### Crystals that contain carbon: net spin moments per atom

The data set covers 12 crystals that contain carbon. Their net spin moments per atom are computed values, from optB88-vdW calculations run in SIESTA 5.4.2. Structures were taken as relaxed with PBE prior to the calculations reported here. Mean atomic masses are included for reference and are derived from the formulae, not from the calculations.

| crystal | net moment per atom (μB) | mean atomic mass (u) |
|---|---|---|
| Co4C (Pm-3m) | 1.05 | 49.55 |
| Co2Ir2C (P4/mmm) | 0.73 | 102.86 |
| Hf4Cr2CN (P-3m1) | 0.58 | 105.50 |
| Ti4Cr2CN (P-3m1) | 0.52 | 40.18 |
| CrMoC2 (P4/mmm) | 0.48 | 42.99 |
| Co3HgC (Pm-3m) | 0.22 | 77.88 |
| Hf2Ta3CrC6 (Cm) | 0.16 | 85.32 |
| CdCoC2S6 (R-3) | 0.09 | 38.77 |
| TiMoCN (P3m1) | 0.04 | 42.46 |
| NiCO3 (R-3c) | 0.00 | 23.74 |
| CoCO3 (R-3c) | 0.00 | 23.79 |
| FeCO3 (R-3c) | 0.00 | 23.17 |

There is a broad tendency for a higher mean atomic mass to go with a larger net spin moment per atom. Hf2Ta3CrC6 and Ti4Cr2CN go against this tendency. The mean atomic mass of Hf2Ta3CrC6 is higher (85.32 u compared with 40.18 u), but its net spin moment per atom, at 0.16 μB, is smaller than the 0.52 μB of Ti4Cr2CN. The 3 crystals that contain oxygen have a mean net spin moment per atom of 0.00 μB. For the remaining entries the mean is 0.43 μB. CrMoC2 (42.99 u) and TiMoCN (42.46 u) are almost matched in mean atomic mass, yet their net spin moment per atom differs noticeably, at 0.48 μB and 0.04 μB respectively.

Please bear in mind that some of these crystals exist only on paper, and calculations like these do not show which can be made.